# Elastic constant C13, Young's modulus and elastic constant C33 of crystals that contain nitrogen

For 16 crystals that contain nitrogen, elastic constant C13, Young's modulus and elastic constant C33 were calculated with optB88-vdW using CP2K 2026.2. The results are listed below.

| crystal | structure | C13 (GPa) | Young's modulus (GPa) | C33 (GPa) |
|---|---|---|---|---|
| B2PN | P-6m2 | 2.96 | 111.35 | 34.10 |
| HgSiBiN | P3m1 | 24.55 | 25.80 | 110.14 |
| YGaN2 | P-4m2 | 110.12 | 91.10 | 158.75 |
| Pt2BrN | P-4m2 | 98.80 | 75.62 | 223.31 |
| Pt2NCl | P-4m2 | 110.11 | 93.88 | 231.91 |
| Al2PN | P3m1 | 55.66 | 160.65 | 256.42 |
| ZrGeN2 | R-3m | 75.53 | 238.78 | 308.24 |
| HfGeN2 | R-3m | 75.25 | 248.85 | 322.48 |
| InAlN2 | P3m1 | 83.68 | 193.48 | 323.73 |
| Hf2CN4 | P-3m1 | 118.37 | 92.45 | 333.98 |
| GaN | wurtzite | 79.55 | 253.79 | 354.50 |
| YScAlN3 | P3m1 | 86.22 | 272.45 | 418.30 |
| ZrHfCN | P3m1 | 96.47 | 370.56 | 548.62 |
| B2PN | R3m | 65.93 | 425.74 | 591.38 |
| HfTiCN | P4/mmm | 113.68 | 472.23 | 623.32 |
| TaN | NiAs type | 143.31 | 506.52 | 799.39 |

In most pairs of crystals, the one with the higher Young's modulus also has the higher elastic constant C33. Compare B2PN (P-6m2) and Pt2BrN: B2PN (P-6m2) has the higher Young's modulus (111.35 GPa, 75.62 GPa), yet its elastic constant C33 of 34.10 GPa is lower than that of Pt2BrN, 223.31 GPa. Another exception: Al2PN has a higher Young's modulus than Hf2CN4 (160.65 GPa versus 92.45 GPa), while its elastic constant C33 is lower (256.42 GPa versus 333.98 GPa). At the top of the Young's modulus range is TaN with 506.52 GPa. At the bottom is HgSiBiN with 25.80 GPa.